# Computed density and volume per atom for a set of crystals of space group R-3m

The 8 crystals of space group R-3m below are listed with their density and volume per atom, computed by MACE-MPA-0 in MACE 0.3.16. Mean atomic masses are derived from the formulas, not from the calculations.

| crystal | density (g/cm³) | volume per atom (Å³) | mean atomic mass (u) |
|---|---|---|---|
| Co3BiO8 | 5.931 | 12.0 | 42.8 |
| Co2Ni3Si10 | 4.806 | 13.2 | 38.3 |
| InAg3O2 | 6.635 | 19.6 | 78.4 |
| Li2Ni3SbO8 | 4.994 | 10.4 | 31.4 |
| Al2NiAg | 6.256 | 14.6 | 55.1 |
| Hf3N2 | 13.461 | 13.9 | 112.7 |
| HfTiO4 | 7.930 | 10.1 | 48.4 |
| In3AgO2 | 6.072 | 22.1 | 80.7 |

A larger volume per atom mostly goes with a higher mean atomic mass in these crystals. Counter to this, Co2Ni3Si10 combines a larger volume per atom than HfTiO4 (13.2 Å³ against 10.1 Å³) with a lower mean atomic mass (38.3 u against 48.4 u). InAg3O2 and Hf3N2 also depart from the tendency. InAg3O2 has the larger volume per atom (19.6 Å³ against 13.9 Å³), but its mean atomic mass, 78.4 u, is lower than that of Hf3N2, 112.7 u.